The table lists the heat capacity at 300 K and elastic constant C11 of 9 crystals with the Heusler structure, calculated with PET-OMAD-S in UPET.

```
crystal  isobaric heat capacity at 300 K (J/(K·mol of atoms))  C11 (GPa)
LiAlCu2                                                  22.6        107
LiAlAu2                                                  23.7        125
ZrNi2Sn                                                  25.0        186
ScAlAu2                                                  24.8        140
MgZnAg2                                                  25.1         94
MgScAg2                                                  24.5         96
LiAlAg2                                                  23.6         98
TiNbMo2                                                  23.7        261
YCu2Pb                                                   25.3        106
```

Among the listed crystals, the elastic constant C11 of TiNbMo2 is highest and that of MgZnAg2 is lowest, with 261 GPa and 94 GPa respectively. When the crystals are ordered by heat capacity at 300 K, the values of the elastic constant C11 show no clear trend.